**Table of effective hole mass and band gap for crystals that contain scandium**

The table lists the effective hole mass and band gap of 9 crystals that contain scandium, calculated with PBEsol in CP2K. Before these calculations, the structures were relaxed with r2SCAN.

```
crystal,structure,hole mass (mₑ),band gap (eV)
ScIn5N6,R3,0.279,0.54
Sc5GaN6,Amm2,0.362,0.70
Sc4InN5,R-3m,0.382,0.40
Sc4InN5,Immm,0.457,0.52
LaScGa2O6,I-42m,0.980,3.11
ScAlO3,Imma,1.227,3.45
LaScO3,C2/m,1.596,2.90
KScHf2O6,Amm2,1.706,3.37
KScZr2O6,Amm2,1.770,3.35
```

No crystal here exceeds KScZr2O6 in effective hole mass, and none falls below ScIn5N6. In most cases, where the band gap is larger, the effective hole mass is larger too. The tendency does not hold for ScIn5N6 and Sc4InN5 (R-3m). Although ScIn5N6 has a larger band gap (0.54 eV, compared with 0.40 eV), its effective hole mass is smaller: 0.279 mₑ against 0.382 mₑ. Taking the 5 crystals that contain oxygen as a group, their mean effective hole mass is 1.456 mₑ, against 0.370 mₑ for all others.